Crystals of three elements: maximum zone-centre phonon frequency without LO shift and band gap

The table lists the maximum zone-centre phonon frequency without LO shift and band gap of 10 crystals of three elements, calculated with LDA+U in the unnamed plane-wave code.

\begin{tabular}{lrr}
\hline
crystal & max. phonon at Γ, no LO shift (cm⁻¹) & band gap (eV) \\
\hline
ZnSnO3 (R32) & 666.30 & 1.59 \\
YAgO2 (P6\_3/mmc) & 678.14 & 2.74 \\
YAuO2 (P6\_3/mmc) & 702.37 & 2.50 \\
ZrGeO4 (P-4m2) & 719.49 & 1.16 \\
YCuO2 (P6\_3/mmc) & 737.01 & 3.48 \\
SnSiO4 (Cmmm) & 848.15 & 2.41 \\
ZrSiO4 (Cmmm) & 852.96 & 1.36 \\
TiSiO4 (Cmmm) & 871.65 & 1.39 \\
SiGeO4 (Cmmm) & 893.75 & 3.41 \\
LiYO2 (P6\_3/mmc) & 911.95 & 3.43 \\
\hline
\end{tabular}

The band gap ranges from 1.16 eV for ZrGeO4 to 3.48 eV for YCuO2. Knowing the band gap of a crystal in this table tells us little about its maximum zone-centre phonon frequency without LO shift.